Density, formation energy and mean nearest-neighbour distance of crystals that contain aluminium

Using SevenNet 0.13.0 at the SevenNet-l3i5 level, we have calculated the density, formation energy and mean nearest-neighbour distance of 17 crystals that contain aluminium, and the table below sets them side by side. Unlike the other columns, the mean atomic mass is not calculated but simply read off from the formula.

```
crystal        structure  density (g/cm³)  mean atomic mass (u)  formation energy (eV/atom)  mean nearest-neighbour distance (Å)
AlPt3         Cu3Au type            16.83                 153.1                     -0.7052                               2.7744
Nb3AlPtMo3            R3             9.86                  98.6                     -0.3102                               2.6066
AlGa2InSb4            Cm             5.08                  96.0                     -0.1350                               2.7077
Al2GaInSbAs3          P1             4.52                  73.1                     -0.3130                               2.5378
Al3In2As5          I-4m2             4.38                  68.5                     -0.3819                               2.5366
Al3Ga2As5           Imm2             4.16                  59.5                     -0.4428                               2.4834
Al3GaSb2P2           R3m             3.75                  57.0                     -0.2954                               2.4821
NbAlMoC            P-6m2             6.63                  57.0                     -0.3627                               2.3203
Nb4AlN3         P6_3/mmc             7.17                  55.1                     -0.7796                               2.2829
Al4Co2RhRu        I4/mmm             7.05                  53.7                     -0.7717                               2.5244
Sr2AlBiO6         P4/mmm             6.25                  50.7                     -2.1631                               2.1236
Sm2TiAlO6         P4/mmm             6.94                  47.2                     -3.1149                               2.0431
Al2GaInO6             R3             5.50                  33.5                     -2.2984                               1.9365
LaScAl2O6           Imm2             5.27                  33.4                     -3.2108                               1.9759
YAl2N3             P-3m1             4.93                  30.8                     -1.1632                               2.1488
Sc5Al2N7            C2/m             4.17                  26.9                     -1.6753                               2.1159
Sc4Al3GaO12           R3             4.13                  26.1                     -3.0487                               1.9712
```

In the table, AlPt3 has the largest mean nearest-neighbour distance and Al2GaInO6 the smallest, with values of 2.7744 Å and 1.9365 Å respectively. In most cases, a crystal with a higher mean atomic mass also has a larger mean nearest-neighbour distance, though this should be read as a tendency rather than a strict rule. The tendency does not hold for Sm2TiAlO6 and YAl2N3. With a higher mean atomic mass (47.2 u against 30.8 u), Sm2TiAlO6 still has a smaller mean nearest-neighbour distance (2.0431 Å against 2.1488 Å).